## Values of Debye temperature and minimum optical phonon frequency for crystals that contain arsenic

For each of 18 crystals that contain arsenic, the table gives the Debye temperature and minimum optical phonon frequency as calculated with PBE in VASP 6.6.1.

```
crystal      structure  elastic Debye temperature (K)  min. optical phonon at Γ (cm⁻¹)
Al2BAs2P          Imm2                         483.29                               89
MoSiAs          P4/nmm                         459.03                              123
Al2AsP           P2_13                         454.28                               93
Li3As         P6_3/mmc                         453.32                               82
Zr4Co4Sb3As      P-43m                         395.50                               98
Al2InAsP2           Cm                         380.39                               79
NiAs2             Pa-3                         368.40                               99
Al3SbAs2          P3m1                         340.53                               53
Ga4SbAs2P           Cm                         317.83                               51
AlIn2As2P        I-4m2                         292.61                               58
AlIn2As2P           Cm                         291.98                               59
In5AsP4            R3m                         277.53                               35
AlIn4As3P2         R3m                         273.81                               34
GaInAs2          P-4m2                         269.19                               60
In3AsP2           Imm2                         268.69                               56
AlIn4As4P          R3m                         263.67                               33
TiTl2As2S6         P-3                         193.78                               33
CdPbAs2          P-4m2                         172.89                               37
```

Extremes of Debye temperature: maximum 483.29 K (Al2BAs2P), minimum 172.89 K (CdPbAs2). Crystals with a higher Debye temperature tend to have a higher minimum optical phonon frequency. The trend does not hold for Ga4SbAs2P relative to GaInAs2: Debye temperature 317.83 K against 269.19 K, minimum optical phonon frequency 51 cm⁻¹ against 60 cm⁻¹. The crystal with the higher Debye temperature thus has the lower minimum optical phonon frequency. Al2BAs2P and NiAs2 also depart from the tendency. Al2BAs2P has the higher Debye temperature (483.29 K against 368.40 K), but its minimum optical phonon frequency, 89 cm⁻¹, is lower than that of NiAs2, 99 cm⁻¹. MoSiAs (Debye temperature 459.03 K) and Li3As (Debye temperature 453.32 K) are nearly equal in Debye temperature but not in minimum optical phonon frequency, which is 123 cm⁻¹ for MoSiAs and 82 cm⁻¹ for Li3As.